# Table of mean nearest-neighbour distance, shear modulus and minimum optical phonon frequency: crystals of space group Cmmm

The table lists mean nearest-neighbour distance, shear modulus and minimum optical phonon frequency for 15 crystals of space group Cmmm. All values were calculated with SevenNet-l3i5 in SevenNet.

```json
[
  {"crystal": "CrGeO4", "mean nearest-neighbour distance (Å)": 1.901, "shear modulus (GPa)": 90, "min. optical phonon at Γ (cm⁻¹)": 143.22},
  {"crystal": "VMnO4", "mean nearest-neighbour distance (Å)": 1.926, "shear modulus (GPa)": 77, "min. optical phonon at Γ (cm⁻¹)": 141.57},
  {"crystal": "TiMnO4", "mean nearest-neighbour distance (Å)": 1.936, "shear modulus (GPa)": 88, "min. optical phonon at Γ (cm⁻¹)": 131.64},
  {"crystal": "VRuO4", "mean nearest-neighbour distance (Å)": 1.951, "shear modulus (GPa)": 59, "min. optical phonon at Γ (cm⁻¹)": 102.08},
  {"crystal": "NbRu3O8", "mean nearest-neighbour distance (Å)": 1.986, "shear modulus (GPa)": 64, "min. optical phonon at Γ (cm⁻¹)": 114.85},
  {"crystal": "TaIrO4", "mean nearest-neighbour distance (Å)": 2.013, "shear modulus (GPa)": 79, "min. optical phonon at Γ (cm⁻¹)": 75.35},
  {"crystal": "HfTi2NbO8", "mean nearest-neighbour distance (Å)": 2.015, "shear modulus (GPa)": 86, "min. optical phonon at Γ (cm⁻¹)": 76.86},
  {"crystal": "LiInO2", "mean nearest-neighbour distance (Å)": 2.021, "shear modulus (GPa)": 19, "min. optical phonon at Γ (cm⁻¹)": 56.28},
  {"crystal": "TiTeO4", "mean nearest-neighbour distance (Å)": 2.021, "shear modulus (GPa)": 77, "min. optical phonon at Γ (cm⁻¹)": -314.28},
  {"crystal": "HfTiTa2O8", "mean nearest-neighbour distance (Å)": 2.030, "shear modulus (GPa)": 80, "min. optical phonon at Γ (cm⁻¹)": 76.38},
  {"crystal": "Ti3CrC2N2", "mean nearest-neighbour distance (Å)": 2.103, "shear modulus (GPa)": 149, "min. optical phonon at Γ (cm⁻¹)": 101.45},
  {"crystal": "BaSr2Ru3O9", "mean nearest-neighbour distance (Å)": 2.156, "shear modulus (GPa)": 62, "min. optical phonon at Γ (cm⁻¹)": -92.97},
  {"crystal": "CaHgF4", "mean nearest-neighbour distance (Å)": 2.288, "shear modulus (GPa)": 13, "min. optical phonon at Γ (cm⁻¹)": 25.43},
  {"crystal": "KBiF4", "mean nearest-neighbour distance (Å)": 2.329, "shear modulus (GPa)": 11, "min. optical phonon at Γ (cm⁻¹)": 44.06},
  {"crystal": "TaW5", "mean nearest-neighbour distance (Å)": 2.754, "shear modulus (GPa)": 84, "min. optical phonon at Γ (cm⁻¹)": 86.93}
]
```

The minimum optical phonon frequency ranges from -314.28 cm⁻¹ for TiTeO4 to 143.22 cm⁻¹ for CrGeO4. Minimum optical phonon frequency and mean nearest-neighbour distance tend to move in opposite directions. A higher minimum optical phonon frequency usually comes with a smaller mean nearest-neighbour distance. The tendency does not always hold. For TaW5, the minimum optical phonon frequency is higher than for TiTeO4 (86.93 cm⁻¹ against -314.28 cm⁻¹), and still its mean nearest-neighbour distance is larger (2.754 Å against 2.021 Å). Likewise, Ti3CrC2N2 does not follow the rule when set against TaIrO4. Its minimum optical phonon frequency is higher (101.45 cm⁻¹ against 75.35 cm⁻¹), but its mean nearest-neighbour distance is larger (2.103 Å against 2.013 Å).

Any negative value among the phonon frequencies stands for an imaginary frequency. The structure is then not stable in this form.